### Calculated maximum atomic spin moment and gap between filled and empty levels for point defects in crystals that contain phosphorus

Here are maximum atomic spin moment and gap between filled and empty levels for 8 point defects in crystals that contain phosphorus. Every value was calculated with HSE06, using VASP. Before these runs, all structures were relaxed with PBEsol.

| crystal | crystal structure | defect | max. spin moment of an atom (μB) | gap between filled and empty levels (eV) |
|---|---|---|---|---|
| Al3AsP2 | P3m1 | Ti-doped, cell of 24 atoms | 0.81 | 0.0 |
| In3SbAsP | Imm2 | Sn-doped, cell of 30 atoms | 0.11 | 0.0 |
| AlP | wurtzite | P vacancy, cell of 35 atoms | 0.14 | 0.0 |
| K4ZnAsP | R3m | Al-doped, cell of 28 atoms | 0.02 | 0.0 |
| Al2AsP | R3m | Ge-doped, +1.2% biaxial strain in the (0001) plane, cell of 28 atoms | 0.22 | 0.4 |
| Al2PN | R3m | P vacancy, cell of 27 atoms | 0.14 | 0.6 |
| CaFeP2O7 | P-1 | O interstitial, cell of 45 atoms | 4.07 | 1.4 |
| MoPO5 | P4/n | P-on-Mo antisite, cell of 28 atoms | 0.92 | 2.6 |

Mostly, the crystals with a larger maximum atomic spin moment also show a larger gap between filled and empty levels. Not every crystal follows the trend. For Ti-doped Al3AsP2 the maximum atomic spin moment is 0.81 μB, larger than the 0.14 μB of the P vacancy in Al2PN, and still its gap between filled and empty levels (0.0 eV) is smaller than that of the P vacancy in Al2PN (0.6 eV). For the 4 entries that contain arsenic, the mean gap between filled and empty levels comes to 0.1 eV. The remaining crystals average 1.1 eV.